# Degree of spin polarisation near the Fermi level, density of states near the Fermi level and net spin moment per atom across crystals that contain iron

SIESTA calculations with PBEsol give the degree of spin polarisation near the Fermi level, density of states near the Fermi level and net spin moment per atom of the 6 crystals that contain iron listed here. Geometries come from an earlier relaxation with r2SCAN.

| crystal | degree of spin polarisation (%) | DOS within 0.2 eV of the Fermi level (states/eV per atom) | net moment per atom (μB) |
|---|---|---|---|
| FeSn (P6/mmm) | 20.7 | 0.8 | 1.04 |
| InFe (P6/mmm) | 46.3 | 0.8 | 1.03 |
| BaHfFe2O6 (P4/mmm) | 61.8 | 0.6 | 0.54 |
| LuFe2BiO6 (P4/mmm) | 60.7 | 0.5 | 0.59 |
| TiFeO3 (R-3) | 100.0 | 0.4 | 0.80 |
| Sr2TaFeO6 (P4/mmm) | 47.5 | 0.2 | 0.40 |

The net spin moment per atom ranges from 0.40 μB for Sr2TaFeO6 to 1.04 μB for FeSn. Density of states near the Fermi level and net spin moment per atom tend to increase together across the table. An exception is BaHfFe2O6: its density of states near the Fermi level is higher than that of TiFeO3 (0.6 states/eV per atom against 0.4 states/eV per atom), yet its net spin moment per atom is smaller (0.54 μB against 0.80 μB).